This table presents the volume per atom, density of states near the Fermi level and formation energy of 12 crystals of space group P4mm that contain ruthenium. The values were computed with PBEsol using VASP. The mean atomic mass is obtained from the formula, not from the computational results.

<table>
<tr><th>crystal</th><th>volume per atom (Å³)</th><th>DOS within 0.2 eV of the Fermi level (states/eV per atom)</th><th>mean atomic mass (u)</th><th>formation energy (eV/atom)</th></tr>
<tr><td>CuRuMo2</td><td>14.0</td><td>1.01</td><td>89.13</td><td>0.226</td></tr>
<tr><td>TiCuRuW</td><td>14.0</td><td>0.70</td><td>99.08</td><td>0.039</td></tr>
<tr><td>Ti2Al3RhRu4</td><td>13.6</td><td>0.48</td><td>68.39</td><td>-0.790</td></tr>
<tr><td>Al5Ni3CuRu</td><td>12.3</td><td>0.33</td><td>47.56</td><td>-0.599</td></tr>
<tr><td>TiTaCo3Ru3</td><td>12.7</td><td>1.17</td><td>88.60</td><td>-0.212</td></tr>
<tr><td>PdPtRuSi3</td><td>13.5</td><td>0.40</td><td>81.14</td><td>-0.429</td></tr>
<tr><td>TiNi3Ru3Mo</td><td>12.7</td><td>0.78</td><td>77.89</td><td>-0.195</td></tr>
<tr><td>CoRuSi2</td><td>12.0</td><td>0.61</td><td>54.04</td><td>-0.512</td></tr>
<tr><td>AlGaNi2Cu2Ru2</td><td>12.1</td><td>1.00</td><td>67.92</td><td>-0.136</td></tr>
<tr><td>Ni3Pt2Ru3</td><td>12.7</td><td>1.29</td><td>108.68</td><td>0.013</td></tr>
<tr><td>SrCaRuSnO6</td><td>12.6</td><td>0.39</td><td>44.35</td><td>-2.019</td></tr>
<tr><td>RuSbO3</td><td>12.4</td><td>0.44</td><td>54.17</td><td>-0.854</td></tr>
</table>

A mean volume per atom of 12.4 Å³ is found for the 4 entries that contain nickel, against 13.1 Å³ for the rest of the table. As a rule, those crystals whose mean atomic mass is higher also have a volume per atom that is larger. An exception is TiTaCo3Ru3 compared with Ti2Al3RhRu4. Its mean atomic mass is higher: 88.60 u versus 68.39 u. Its volume per atom is smaller: 12.7 Å³ versus 13.6 Å³.

Whether each of these crystals can actually be made is not settled by such calculations, and some are known only on paper.